Here we look at 11 point defects in crystals that contain oxygen. Their substitution energy and maximum gap near the Fermi level were calculated with HSE06, using VASP, and are given in the table.

```
crystal,crystal structure,defect,substitution energy (eV),max. gap near the Fermi level (eV)
SnO2,Pbcn,"Cd-doped, cell of 24 atoms",6.694,1.6
ZrO2,P2_1/c,"Ni-doped, cell of 24 atoms",10.689,2.6
ScTaO4,P2/c,"Bi-doped, cell of 24 atoms",8.252,4.0
Ba2LaTaO6,R-3,"N-doped, cell of 30 atoms",5.401,2.0
Ta2O5,C2/c,"Sb-doped, cell of 28 atoms",5.641,4.5
AlAgO2,P6_3/mmc,"As-doped, cell of 32 atoms",7.345,1.1
MgMoO4,C2/m,"V-doped, cell of 24 atoms",0.891,3.2
TiO2,I4_1/amd,"Se-doped, cell of 30 atoms",5.442,2.0
Li3PO4,Pmn2_1,"N-doped, cell of 32 atoms",5.604,4.0
CaMoO4,I4_1/a,"Se-doped, cell of 24 atoms",4.336,3.2
SiO2,P4_12_12,"Se-doped, cell of 24 atoms",8.625,5.4
```

Ni-doped ZrO2 comes out with the highest substitution energy in the table, 10.689 eV, while V-doped MgMoO4 has the lowest, 0.891 eV. Knowing the maximum gap near the Fermi level of a crystal in this table does not tell us much about its substitution energy.